# Calculated band gap, ionisation energy and electron affinity of films with (11-20) faces

The table below lists the band gap, ionisation energy and electron affinity of 13 films with (11-20) faces, all calculated with HSE06@PBE in GPAW 26.7.0. Before the calculations reported here, each structure was relaxed with PBEsol.

```
crystal           crystal structure              film  band gap (eV)  ionisation energy (eV)  electron affinity (eV)
Si3Ge(11-20)                    R3m  11.6 Å, H-capped           1.55                     4.9                   3.370
Tl3AsSe3(11-20)                 R3m            14.7 Å           1.33                     5.0                   3.620
Na2HCl(11-20)                  R-3m             5.6 Å           4.01                     5.3                   1.331
GaInP2(11-20)                   R3m             6.0 Å           1.09                     5.7                   4.590
ZnTe(11-20)                wurtzite             8.6 Å           2.98                     5.8                   2.852
Cd2PI(11-20)                    R3m             6.5 Å           2.36                     5.9                   3.519
AlP(11-20)                 wurtzite             7.7 Å           2.62                     6.3                   3.711
MgCdSeS(11-20)                  R3m             6.2 Å           3.05                     6.5                   3.432
MgO(11-20)                 wurtzite             6.6 Å           4.67                     7.0                   2.325
GaInS3(11-20)                   R3c             9.5 Å           1.92                     7.1                   5.226
BN(11-20)                  wurtzite            10.2 Å           5.51                     7.6                   2.087
LiNbO3(11-20)                   R-3             7.8 Å           5.70                     8.2                   2.481
Li2TaNbO6(11-20)                R-3            10.3 Å           5.06                     8.2                   3.129
```

On the whole, the electron affinity falls as the band gap rises. One exception is given by AlP(11-20) and Si3Ge(11-20): the band gap is larger for AlP(11-20) (2.62 eV) than for Si3Ge(11-20) (1.55 eV), while the electron affinity is larger for AlP(11-20) (3.711 eV) than for Si3Ge(11-20) (3.370 eV). The mean electron affinity is 3.940 eV among the 3 entries that contain phosphorus and 2.985 eV among those that do not. GaInS3(11-20) has the largest electron affinity in the table, at 5.226 eV, and Na2HCl(11-20) has the smallest electron affinity, at 1.331 eV.